For 8 crystals that contain zinc, net spin moment per atom, density of states near the Fermi level and degree of spin polarisation near the Fermi level were computed. The method was PBE, and the program was VASP. The table shows the results. The structures used here come from a relaxation with PBEsol. That step came first.

| crystal | structure | net moment per atom (μB) | DOS within 0.2 eV of the Fermi level (states/eV per atom) | degree of spin polarisation (%) |
|---|---|---|---|---|
| La2VZnO6 | P4/mmm | 0.09 | 0.299 | 76.4 |
| MnZn | CsCl type | 1.39 | 0.494 | 52.8 |
| Mn3Zn2Ag | Cmmm | 1.63 | 0.897 | 60.8 |
| Mn3ZnN | Pm-3m | 0.76 | 0.766 | 17.8 |
| Mn3Zn2Au | P-3m1 | 1.75 | 0.767 | 53.3 |
| Zn2CrGe2 | Imm2 | 0.36 | 0.331 | 26.9 |
| Zn2Cr3Au | P-3m1 | 1.74 | 0.826 | 27.9 |
| Mn3Zn2Cd | Cmmm | 1.51 | 0.836 | 53.0 |

Where the density of states near the Fermi level is higher, the net spin moment per atom is mostly larger too. Mn3Zn2Ag and Mn3Zn2Au break the trend. The density of states near the Fermi level is higher for Mn3Zn2Ag (0.897 states/eV per atom) than for Mn3Zn2Au (0.767 states/eV per atom). The net spin moment per atom is smaller for Mn3Zn2Ag (1.63 μB) than for Mn3Zn2Au (1.75 μB).